Data for crystals of space group P3m1: bulk modulus and estimated Vickers hardness

Calculations with SevenNet-l3i5+D3(BJ) in SevenNet 0.13.0 were performed for 11 crystals of space group P3m1, and the resulting bulk modulus and estimated Vickers hardness are collected in the table below.

```json
[
  {"crystal": "AlIn2Sb3", "bulk modulus (GPa)": 44.3, "estimated Vickers hardness (GPa)": 2},
  {"crystal": "GaInSb2", "bulk modulus (GPa)": 39.8, "estimated Vickers hardness (GPa)": 2},
  {"crystal": "AlIn2As3", "bulk modulus (GPa)": 59.4, "estimated Vickers hardness (GPa)": 4},
  {"crystal": "GaInAs2", "bulk modulus (GPa)": 54.3, "estimated Vickers hardness (GPa)": 4},
  {"crystal": "Al4SbAs3", "bulk modulus (GPa)": 64.2, "estimated Vickers hardness (GPa)": 4},
  {"crystal": "GaAlAs2", "bulk modulus (GPa)": 67.2, "estimated Vickers hardness (GPa)": 4},
  {"crystal": "Al4As3P", "bulk modulus (GPa)": 79.2, "estimated Vickers hardness (GPa)": 5},
  {"crystal": "AlIn2P3", "bulk modulus (GPa)": 62.5, "estimated Vickers hardness (GPa)": 5},
  {"crystal": "GaAlP2", "bulk modulus (GPa)": 87.4, "estimated Vickers hardness (GPa)": 6},
  {"crystal": "AlIn2N3", "bulk modulus (GPa)": 144.3, "estimated Vickers hardness (GPa)": 9},
  {"crystal": "GaAlN2", "bulk modulus (GPa)": 190.9, "estimated Vickers hardness (GPa)": 16}
]
```

A higher estimated Vickers hardness tends to go with a higher bulk modulus in this table. An exception is found in AlIn2P3 and GaAlAs2: AlIn2P3 has the higher estimated Vickers hardness of the two (5 GPa against 4 GPa), yet its bulk modulus is lower than that of GaAlAs2 (62.5 GPa against 67.2 GPa). A mean bulk modulus of 49.4 GPa is found for the 3 crystals that contain antimony, compared with 93.2 GPa for the rest.